# Bulk modulus and Debye temperature of crystals of three elements

The table covers 11 crystals of three elements. Its columns give the bulk modulus and Debye temperature, as calculated with SevenNet-l3i5 in SevenNet.

```
crystal   structure  bulk modulus (GPa)  elastic Debye temperature (K)
Fe2SnPb3       Fmm2                  81                            145
In2TeO2      I4/mmm                  73                            193
GdNbSe4        C2/c                  57                            196
Ru4SiGe3         R3                 143                            313
Ga4SbP3        Amm2                  61                            319
ZrGeO4       P2_1/m                  89                            415
Al2CoCu2        R3m                 170                            422
ZrZnO3          R3c                 145                            469
Nb5C2N3        R-3m                 272                            554
YSc2N3       I4/mmm                 172                            711
Sc4AlN5      I4/mmm                 208                            855
```

Most crystals with a higher Debye temperature also show a higher bulk modulus. The tendency does not hold for GdNbSe4 and Fe2SnPb3. The Debye temperature of GdNbSe4 is higher: 196 K against 145 K. But its bulk modulus is lower: 57 GPa against 81 GPa. The mean bulk modulus is 217 GPa for the 3 crystals that contain nitrogen. It is 102 GPa for the rest.